We calculated the distance to the site's neighbours, substitution energy and change in volume per atom for 12 tin-doped crystals using HSE06 in the unnamed code, and the results are gathered in the table.

| crystal | crystal structure | defect | mean distance to neighbours (Å) | substitution energy (eV) | change in volume (%) |
|---|---|---|---|---|---|
| MgGeN2 | Pna2_1 | Sn-doped, cell of 32 atoms | 2.0332 | 1.319 | 2.225 |
| V5S4 | I4/m | Sn-doped, cell of 27 atoms | 2.6320 | 5.625 | 4.295 |
| Ti2GaN | P6_3/mmc | Sn-doped, cell of 32 atoms | 2.9059 | 0.519 | 1.177 |
| CuPd | CsCl type | Sn-doped, cell of 32 atoms | 2.6347 | -2.455 | 1.505 |
| PtSi | Pnma | Sn-doped, cell of 32 atoms | 2.8164 | 4.610 | 2.989 |
| Zr5Si3 | P6_3/mcm | Sn-doped, cell of 32 atoms | 2.9937 | 0.992 | 1.529 |
| ZnSiN2 | Pna2_1 | Sn-doped, cell of 32 atoms | 2.0061 | 4.290 | 3.535 |
| TiPt3 | Cu3Au type | Sn-doped, cell of 32 atoms | 2.8216 | 2.404 | 1.189 |
| Ag2GeS3 | Cmc2_1 | Sn-doped, cell of 36 atoms | 2.4127 | -0.015 | 1.577 |
| GaTe | rock salt | Sn-doped, cell of 54 atoms | 3.0393 | 0.312 | 0.989 |
| CoSi2 | fluorite | Sn-doped, cell of 24 atoms | 2.6231 | 3.700 | 6.733 |
| TiAlCu2 | Heusler | Sn-doped, cell of 32 atoms | 2.6924 | 0.766 | 1.485 |

By and large, the substitution energy and the change in volume per atom rise together here: where the substitution energy is higher, the change in volume per atom is usually larger too. There are exceptions, Sn-doped TiPt3 among them. Its substitution energy (2.404 eV) is higher than that of Sn-doped Ag2GeS3 (-0.015 eV), while its change in volume per atom (1.189 %) is smaller than that of Sn-doped Ag2GeS3 (1.577 %). The highest substitution energy in the table belongs to Sn-doped V5S4, at 5.625 eV. At the other end, Sn-doped CuPd has the lowest substitution energy, at -2.455 eV. Among these crystals, 4 contain silicon. Their mean substitution energy is 3.398 eV, while the rest have a mean substitution energy of 1.059 eV.